**Crystals of three elements: density, volume per atom and density of states near the Fermi level**

Below are the density, volume per atom and density of states near the Fermi level of 7 crystals of three elements. None of these values is measured: each was calculated with r2SCAN, using the unnamed code.

| crystal | density (g/cm³) | volume per atom (Å³) | DOS within 0.2 eV of the Fermi level (states/eV per atom) |
|---|---|---|---|
| W3MoN4 (P-6m2) | 14.4 | 10.2 | 0.49 |
| V3Fe3Sn2 (P-6m2) | 7.9 | 14.7 | 0.73 |
| ThZn4C4 (I4/m) | 7.7 | 12.9 | 0.74 |
| LaAl3Au (I4mm) | 6.6 | 20.8 | 0.24 |
| SrZn2Ge2 (I4/mmm) | 6.0 | 20.3 | 0.18 |
| GaAlAs2 (P4/mmm) | 5.5 | 18.6 | 0.49 |
| Zr5Al2C3 (R-3m) | 5.5 | 16.6 | 0.27 |

ThZn4C4 has the highest density of states near the Fermi level in the table, at 0.74 states/eV per atom, whereas the lowest density of states near the Fermi level belongs to SrZn2Ge2, at 0.18 states/eV per atom. Crystals with a larger volume per atom tend to have a lower density of states near the Fermi level, although the trend is not perfect. V3Fe3Sn2 and W3MoN4 go against this tendency. The volume per atom is larger for V3Fe3Sn2 (14.7 Å³) than for W3MoN4 (10.2 Å³), whereas the density of states near the Fermi level of V3Fe3Sn2, 0.73 states/eV per atom, is higher than that of W3MoN4, 0.49 states/eV per atom. Averaged over the 3 crystals that contain aluminium, the density of states near the Fermi level is 0.33 states/eV per atom. The remaining crystals average 0.54 states/eV per atom.